## Results for density and Fermi velocity of crystals of three elements

The table lists the density and Fermi velocity of 8 crystals of three elements, as calculated with PBEsol in VASP 6.6.1.

```
crystal,density (g/cm³),mean Fermi velocity (×10⁵ m/s)
LiPd2Pb (Heusler),10.900,7.9
Fe2PtPb (F-43m),13.849,4.2
Pt2WMo (P4/mmm),18.523,4.2
Nb2AsP (Imm2),7.415,3.1
GaFe2Au (Heusler),11.764,3.1
ZnNiPd2 (Pmm2),10.537,2.7
HfVCd (I4mm),10.525,2.6
NaCaO2 (P4/mmm),2.959,1.0
```

For Pt2WMo a density of 18.523 g/cm³ was obtained, the highest in the set, and for NaCaO2 one of 2.959 g/cm³, the lowest. A tendency is seen for the Fermi velocity to rise with the density: a higher density mostly goes with a higher Fermi velocity. One exception is given by Fe2PtPb, whose density (13.849 g/cm³) is higher than that of LiPd2Pb (10.900 g/cm³) while its Fermi velocity (4.2 ×10⁵ m/s) is lower than that of LiPd2Pb (7.9 ×10⁵ m/s).